For 11 chlorine vacancies in crystals that contain chlorine, the gap between filled and empty levels, defect formation energy and maximum atomic spin moment were calculated with PBEsol. The calculations were run in GPAW, and the results are collected in the table below.

| crystal | crystal structure | defect | gap between filled and empty levels (eV) | defect formation energy (eV) | max. spin moment of an atom (μB) |
|---|---|---|---|---|---|
| LiCl | Immm | Cl vacancy, +1.6% biaxial strain in the (110) plane, cell of 31 atoms | 1.02 | 4.626 | 0.0 |
| MgCdCl4 | – | Cl vacancy (next to 1 Cd and 2 Mg), sheet, cell of 23 atoms | 0.51 | 3.708 | 0.2 |
| BaHCl | P4/nmm | Cl vacancy, cell of 23 atoms | 0.51 | 4.384 | 0.0 |
| NaCl | rock salt | Cl vacancy, cell of 53 atoms | 0.45 | 4.477 | 0.0 |
| PbCl2 | Pnma | Cl vacancy (3-fold site), cell of 23 atoms | 0.43 | 3.186 | 0.1 |
| NaClO4 | Cmcm | Cl vacancy, cell of 35 atoms | 0.38 | 1.971 | 0.5 |
| Li6BrCl5 | P2/m | Cl vacancy (site 2 of 3), cell of 23 atoms | 0.34 | 4.614 | 0.0 |
| Ba2CuClO2 | R-3m | Cl vacancy, cell of 23 atoms | 0.30 | 4.488 | 0.0 |
| Na3Li3I2Cl4 | P2/m | Cl vacancy (site 2 of 2), cell of 23 atoms | 0.05 | 4.434 | 0.0 |
| Li6ZnCl8 | Fm-3m | Cl vacancy (6-fold site), cell of 29 atoms | 0.02 | 4.623 | 0.0 |
| Cs2Ge2Br3Cl3 | Cm | Cl vacancy (1-fold site), cell of 29 atoms | 0.00 | 2.978 | 0.2 |

- The defect formation energy ranges from 1.971 eV for the Cl vacancy in NaClO4 to 4.626 eV for the Cl vacancy in LiCl.
- The maximum atomic spin moment and the defect formation energy tend to move in opposite directions.
- The tendency does not hold for the Cl vacancy in MgCdCl4 and the Cl vacancy in PbCl2: the Cl vacancy in MgCdCl4 has the larger maximum atomic spin moment, 0.2 μB against 0.1 μB, but a higher defect formation energy, 3.708 eV against 3.186 eV.

Only neutral defects are considered. The energies assume that atoms are exchanged with the pure elements.